**Values of minimum direct gap and ionisation energy for films that contain selenium**

The 8 films that contain selenium below are listed with their minimum direct gap and ionisation energy, computed by PBEsol in VASP 6.6.1.

| crystal | crystal structure | film | minimum direct gap (eV) | ionisation energy (eV) |
|---|---|---|---|---|
| SnSeS(110) | Imma | 13.3 Å | 0.4 | 5.815 |
| AlInAg2Se4(100) | I-4 | 12.0 Å | 0.6 | 5.764 |
| Pb3SeS2(110) | I4/mmm | 11.9 Å | 1.0 | 4.395 |
| Zn3TeSe2(10-10) | – | 10 Å, Te at the surface | 1.1 | 4.842 |
| KNaSe(110) | half-Heusler | 7.7 Å | 1.9 | 3.970 |
| Zn2CdSeS2(11-20) | P3m1 | 3.9 Å | 2.4 | 5.994 |
| Na2Li2TeSe(11-20) | R3m | 4.7 Å | 2.5 | 4.397 |
| MgZnSeS(11-20) | P3m1 | 7.9 Å | 2.6 | 6.153 |

The ionisation energy does not follow the minimum direct gap in any consistent way here.